We start with 10 crystals of space group Cmm2 that contain silicon. Their band gaps were calculated with PBE in CP2K 2026.2, and the table shows the results. Unlike the other columns, the mean atomic mass needs no calculation of this kind, since it is fixed by the formula.

| crystal | mean atomic mass (u) | band gap (eV) |
|---|---|---|
| Ta2Si2Ge3C | 81.00 | 0.0 |
| Si5Sn2Pb | 73.13 | 0.0 |
| Ta2WMoSi8 | 72.20 | 0.0 |
| Si5GeSn2 | 56.31 | 0.2 |
| ZrFe3Mo3Si6 | 55.01 | 0.0 |
| Hf2SiSnO8 | 52.65 | 2.7 |
| Si5Sn2C | 48.73 | 0.0 |
| HfSiSn2O8 | 47.67 | 1.5 |
| TiSiSn2O8 | 36.78 | 1.8 |
| Si7Ge | 33.65 | 0.3 |

The 3 crystals that contain oxygen have a mean band gap of 2.0 eV, while the rest average 0.1 eV. If you sort the table by band gap, you will find that a larger band gap generally means a lower mean atomic mass. Not every pair follows this pattern. Compare Si5GeSn2 and Si5Sn2C: Si5GeSn2 has the larger band gap, 0.2 eV to 0.0 eV, and still its mean atomic mass, 56.31 u, is higher than the 48.73 u of Si5Sn2C.